Results for crystals of space group P-6m2 that contain sulfur: density of states near the Fermi level and lattice parameter a

The following table summarises density of states near the Fermi level and lattice parameter a for 7 crystals of space group P-6m2 that contain sulfur. The values were computed in the unnamed plane-wave code at the r2SCAN+D3(BJ)-ATM level.

| crystal | DOS within 0.2 eV of the Fermi level (states/eV per atom) | a (Å) |
|---|---|---|
| NbMoS4 | 0.4 | 3.26 |
| Ta2SeS | 0.6 | 3.30 |
| TaMoS4 | 0.4 | 3.25 |
| Nb2SeS | 0.7 | 3.35 |
| V2SeS | 0.9 | 3.24 |
| NbWS4 | 0.4 | 3.25 |
| Ti2SeS | 0.6 | 3.32 |

No clear relation between the lattice parameter a and the density of states near the Fermi level is found in this table. If the table is divided, the 4 crystals that contain selenium give a mean lattice parameter a of 3.30 Å, and the others give 3.25 Å. The largest lattice parameter a in the table is found for Nb2SeS (3.35 Å), the smallest for V2SeS (3.24 Å). The series V2SeS 3.24 Å, Nb2SeS 3.35 Å, Ta2SeS 3.30 Å, in which one element is exchanged down its group, shows the lattice parameter a rising at some steps and falling at others.